The table below lists lattice parameter a, elastic constant C44 and transverse speed of sound for 11 crystals of the Cu3Au type. All values were calculated with r2SCAN+rVV10 in VASP.

| crystal | a (Å) | C44 (GPa) | transverse speed of sound (km/s) |
|---|---|---|---|
| Ag3Hg | 4.163 | 39.90 | 1.5 |
| ScGa3 | 4.058 | 42.02 | 2.7 |
| HfAg3 | 4.182 | 45.80 | 1.5 |
| CdPt3 | 3.999 | 81.88 | 1.8 |
| ScPd3 | 3.966 | 93.49 | 2.7 |
| ScPt3 | 3.972 | 128.69 | 2.5 |
| GaNi3 | 3.530 | 136.35 | 3.1 |
| NbRu3 | 3.866 | 185.92 | 3.5 |
| Ru3Mo | 3.824 | 237.65 | 3.8 |
| Ru3W | 3.831 | 250.77 | 3.6 |
| NbIr3 | 3.906 | 265.29 | 3.4 |

Crystals with a larger lattice parameter a mostly have a lower transverse speed of sound. The trend fails for NbRu3 and GaNi3. Of the two, NbRu3 has the larger lattice parameter a, at 3.866 Å against 3.530 Å. Yet its transverse speed of sound of 3.5 km/s is higher than the 3.1 km/s of GaNi3.